A table of formation energy, mean nearest-neighbour distance and density of states near the Fermi level for crystals of space group P-6m2 that contain nitrogen

We calculated the formation energy, mean nearest-neighbour distance and density of states near the Fermi level of 7 crystals of space group P-6m2 that contain nitrogen with TPSS, using VASP, and list them in the table.

| crystal | formation energy (eV/atom) | mean nearest-neighbour distance (Å) | DOS within 0.2 eV of the Fermi level (states/eV per atom) |
|---|---|---|---|
| ZrHfN2 | −1.8221 | 2.2754 | 0.27 |
| TaNbCN | −0.7691 | 2.2321 | 0.52 |
| ZrRuN2 | −0.2236 | 2.2260 | 0.69 |
| TaWCN | −0.5563 | 2.2029 | 0.18 |
| TiTaCN | −0.8189 | 2.2028 | 0.64 |
| ZrTiN2 | −1.7139 | 2.1967 | 0.29 |
| ZrVN2 | −1.2964 | 2.1488 | 0.50 |

At 2.2754 Å, the mean nearest-neighbour distance of ZrHfN2 is the largest in the table. At the other end stands ZrVN2, whose mean nearest-neighbour distance of 2.1488 Å is the smallest. Sorting the crystals by mean nearest-neighbour distance leaves their formation energy without any recognisable pattern.